The table below lists defect formation energy and gap between filled and empty levels for 11 point defects in crystals that contain oxygen. All values were calculated with rev-vdW-DF2 in VASP.

| crystal | crystal structure | defect | defect formation energy (eV) | gap between filled and empty levels (eV) |
|---|---|---|---|---|
| Al2CdSnO6 | P-3m1 | Li interstitial, cell of 31 atoms | -2.616 | 0.0 |
| Tl4CdCl4O | I4/mmm | H interstitial, cell of 31 atoms | 0.703 | 0.0 |
| AgNO2 | Imm2 | N vacancy, cell of 31 atoms | 1.252 | 0.1 |
| WMoO6 | Amm2 | F interstitial, cell of 33 atoms | 1.624 | 0.1 |
| WO2 | P6_3/mmc | O interstitial, cell of 25 atoms | 2.766 | 1.0 |
| SnPbO2 | P4mm | Sn vacancy, cell of 31 atoms | 3.398 | 0.0 |
| MgPb3O4 | P4mm | O vacancy (4-fold site), cell of 31 atoms | 3.626 | 0.5 |
| BiC2O3 | C2/m | O vacancy (5-fold site), cell of 35 atoms | 3.739 | 1.3 |
| BiClO | P4/nmm | O vacancy, cell of 23 atoms | 4.071 | 1.6 |
| MgSnO2 | Pm | Mg vacancy (site 2 of 3), cell of 23 atoms | 4.621 | 1.1 |
| AlHO2 | Cmc2_1 | O vacancy (4-fold site), cell of 31 atoms | 7.256 | 3.4 |

The defect formation energy ranges from -2.616 eV for the Li interstitial in Al2CdSnO6 to 7.256 eV for the O vacancy in AlHO2. The trend is positive. Crystals whose gap between filled and empty levels is larger usually show a higher defect formation energy. The N vacancy in AgNO2 and the Sn vacancy in SnPbO2 go against this. The N vacancy in AgNO2 has the larger gap between filled and empty levels (0.1 eV against 0.0 eV), yet its defect formation energy is lower: 1.252 eV against 3.398 eV. Note on defects: neutral charge, with atoms exchanged with the pure elements.